Calculated band gaps for crystals of three elements

We ran HSE06@PBE calculations in GPAW for 19 crystals of three elements. The table shows the resulting band gaps. Before these calculations, the structures were relaxed with a different method, PBE+D3(BJ). The mean atomic mass is not a calculated result. It follows from the formula.

```
crystal           band gap (eV)  mean atomic mass (u)
LiAsO2 (P3m1)              2.56                    28
Ga6PN5 (P-6m2)             0.98                    43
MgSnO2 (P2_1/m)            2.56                    44
Ga8SeS7 (P3m1)             2.17                    54
AuSO3 (P2_1/m)             1.12                    55
ZnCd2Cl6 (P-3m1)           4.91                    56
Mo4SeS7 (Cm)               1.22                    57
BaPbF4 (P4/nmm)            5.33                    70
Sn3Se2S4 (P-1)             1.56                    71
SnSeS (Pm)                 1.41                    77
Pt2SnS6 (P-31m)            1.50                    78
Sn3Se4S2 (R3)              1.26                    82
NbI2O (C2)                 1.56                    91
Sb4Se5S (Pmn2_1)           1.24                    91
Ca4BiI5 (I4/mmm)           2.55                   100
W4TeSe7 (Cm)               1.22                   118
Bi2Se2O (P4/nmm)           1.01                   118
YBiI6 (R3)                 3.67                   132
Bi2Te2O (P4/nmm)           1.07                   138
```

Ga6PN5 has the smallest band gap of all entries. BaPbF4 has the largest band gap. Knowing the mean atomic mass of a crystal in this table does not help you guess its band gap. Take the 8 crystals that contain selenium. On average, their band gap is 1.39 eV. The other crystals average 2.53 eV.